Here we have 16 crystals of four elements, and the table gives their mean nearest-neighbour distance, minimum optical phonon frequency, bulk modulus and Young's modulus as we calculate them with PET-OMat-S in UPET.

| crystal | structure | mean nearest-neighbour distance (Å) | min. optical phonon at Γ (cm⁻¹) | bulk modulus (GPa) | Young's modulus (GPa) |
|---|---|---|---|---|---|
| Ti2VC2N | I4mm | 2.11 | 227.0 | 265.23 | 435 |
| ScVB2O6 | R-3 | 1.53 | 208.2 | 166.79 | 204 |
| TaMoCN | Pmm2 | 2.21 | 199.6 | 344.10 | 555 |
| ZrTi2NbSi4 | Pm | 2.52 | 158.9 | 151.22 | 242 |
| Ta2NbCN2 | Pm | 2.10 | 143.0 | 284.01 | 407 |
| MgTi4NiO8 | F-43m | 2.02 | 130.8 | 152.57 | 148 |
| CaCoNiGe2 | I-4m2 | 2.51 | 115.0 | 86.30 | 100 |
| Y3Sc4AlN8 | Pm | 2.22 | 105.4 | 162.68 | 278 |
| NbV3Si3Ge | Pm | 2.55 | 98.0 | 158.22 | 168 |
| AlFeCu3Pd3 | P-4m2 | 2.64 | 91.9 | 149.20 | 143 |
| ZrFe3Mo3Ge6 | Cmm2 | 2.61 | 85.1 | 157.99 | 214 |
| Co2Pt2Si3Ge | Pm | 2.33 | 84.9 | 171.48 | 194 |
| Nb4WCN4 | R3m | 2.19 | 78.5 | 293.00 | 261 |
| In4CdP4Se | R3m | 2.58 | 32.3 | 55.22 | 70 |
| LaZn2SnAs | P4/nmm | 2.76 | 25.6 | 61.35 | 21 |
| Hf2TiTaSi4 | Pmmm | 2.62 | -26.0 | 135.17 | 124 |

LaZn2SnAs has the largest mean nearest-neighbour distance in the table, 2.76 Å, and ScVB2O6 has the smallest, 1.53 Å. The table shows a clear tendency. Crystals whose mean nearest-neighbour distance is larger mostly have a minimum optical phonon frequency that is lower. Not every pair follows it. ZrTi2NbSi4 has a mean nearest-neighbour distance of 2.52 Å and Nb4WCN4 one of 2.19 Å, but the minimum optical phonon frequency of ZrTi2NbSi4 is 158.9 cm⁻¹, which is higher than the 78.5 cm⁻¹ of Nb4WCN4.

Look at the phonon frequencies in this table. A negative number here stands for an imaginary frequency, and that tells us the structure is not stable in this form.